# Computed surface energy, mean nearest-neighbour distance and density of states near the Fermi level of selected films that contain platinum

The table lists the surface energy, mean nearest-neighbour distance and density of states near the Fermi level of 6 films that contain platinum, calculated with LDA in Quantum ESPRESSO.

```
crystal         crystal structure    film  surface energy (J/m²)  mean nearest-neighbour distance (Å)  DOS within 0.2 eV of the Fermi level (states/eV per atom)
Pt2SiGe(100)               Pmn2_1   7.2 Å                  1.657                                 2.39                                                      0.405
Pd2Pt4Ge3(010)               Amm2   5.8 Å                  1.771                                 2.47                                                      0.501
ZnPt3(111)             Cu3Au type   6.7 Å                  1.924                                 2.68                                                      0.968
PtIrGe2(100)               Pmn2_1   9.1 Å                  1.939                                 2.43                                                      0.495
CuPt(10-11)                  R-3m   6.9 Å                  2.235                                 2.48                                                      0.861
Ni6Pt(100)                   C2/m  14.9 Å                  2.979                                 2.41                                                      1.659
```

- Of the crystals in the table, Ni6Pt(100) has the highest density of states near the Fermi level (1.659 states/eV per atom) and Pt2SiGe(100) the lowest density of states near the Fermi level (0.405 states/eV per atom).
- A higher surface energy is mostly accompanied by a higher density of states near the Fermi level in this table.
- An exception is PtIrGe2(100): its surface energy is higher than that of Pd2Pt4Ge3(010) (1.939 J/m² against 1.771 J/m²), yet its density of states near the Fermi level is lower (0.495 states/eV per atom against 0.501 states/eV per atom).
- Grouping the table by whether the crystals contain germanium gives a mean density of states near the Fermi level of 0.467 states/eV per atom for those 3 crystals and 1.163 states/eV per atom for the others.